Density, volume per atom and formation energy of crystals of space group P-6m2 that contain ruthenium

The density, volume per atom and formation energy below are computed values. We got them with MACE-MPA-0 in MACE, for 19 crystals of space group P-6m2 that contain ruthenium. The mean atomic mass is just the formula, worked out. No calculation needed.

| crystal | density (g/cm³) | volume per atom (Å³) | formation energy (eV/atom) | mean atomic mass (u) |
|---|---|---|---|---|
| Al3Ru | 5.04 | 15.002 | −0.234 | 45.5 |
| Ru2CO | 9.44 | 10.119 | 0.055 | 57.5 |
| Co3Ru | 9.77 | 11.804 | 0.125 | 69.5 |
| Cu3Ru | 9.60 | 12.616 | 0.156 | 72.9 |
| NiPd2RuGe2 | 10.16 | 14.103 | −0.241 | 86.3 |
| AlRu5 | 10.57 | 13.943 | −0.114 | 88.7 |
| AlRu7 | 10.96 | 13.907 | −0.087 | 91.8 |
| TiRu6Mo | 10.84 | 14.363 | −0.144 | 93.8 |
| CuRu5 | 11.50 | 13.690 | 0.100 | 94.8 |
| CoRu7 | 11.73 | 13.559 | 0.045 | 95.8 |
| NbRu6Mo | 11.23 | 14.704 | −0.098 | 99.4 |
| Ru3Mo | 11.56 | 14.337 | 0.036 | 99.8 |
| RhRu7 | 12.11 | 13.894 | 0.005 | 101.3 |
| NiPtRu6 | 13.05 | 13.681 | 0.068 | 107.5 |
| IrRu7 | 13.41 | 13.926 | −0.008 | 112.5 |
| PtRu5 | 13.71 | 14.137 | 0.025 | 116.7 |
| IrRu3 | 14.71 | 13.977 | −0.014 | 123.9 |
| PtRu3 | 14.50 | 14.263 | 0.041 | 124.6 |
| Pt3Ru5 | 15.55 | 14.561 | 0.012 | 136.3 |

The volume per atom and the formation energy mostly pull in opposite directions. The crystals with the larger volume per atom tend to have the lower formation energy. The trend isn't perfect. Compare Ru3Mo with AlRu7. Volume per atom: 14.337 Å³ and 13.907 Å³. Formation energy: 0.036 eV/atom and −0.087 eV/atom. So Ru3Mo has the larger volume per atom, but its formation energy is higher.